Here 9 point defects in crystals that contain oxygen are set side by side by their gap between filled and empty levels and defect formation energy. Every value was computed with PBEsol using GPAW.

| crystal | crystal structure | defect | gap between filled and empty levels (eV) | defect formation energy (eV) |
|---|---|---|---|---|
| HfGeO4 | Cmmm | H interstitial, cell of 25 atoms | 0.0 | 0.465 |
| SiGeO4 | P-42_1m | O vacancy (next to 2 Ge and 1 Si), cell of 23 atoms | 2.8 | 4.768 |
| YAlO3 | R32 | Y-on-Al antisite, cell of 40 atoms | 4.3 | -1.690 |
| Cr2CoO4 | spinel | Co vacancy, cell of 27 atoms | 0.0 | -0.152 |
| Ca3SiO | Imma | Ca vacancy (11-fold site), cell of 29 atoms | 0.0 | 2.214 |
| AlCuO2 | P6_3/mmc | Al vacancy, cell of 31 atoms | 0.0 | 9.655 |
| SrAl2B2O7 | R32 | B vacancy, cell of 35 atoms | 0.5 | 11.203 |
| MgAlInO4 | R3m | Al-on-In antisite, cell of 28 atoms | 2.5 | -2.744 |
| PbGeO3 | C2/m | H interstitial, cell of 31 atoms | 0.0 | -0.020 |

The highest defect formation energy in the table belongs to the B vacancy in SrAl2B2O7, at 11.203 eV, while the Al-on-In antisite in MgAlInO4 sits at the other end with -2.744 eV. The defect formation energy and the gap between filled and empty levels show no clear connection in this table.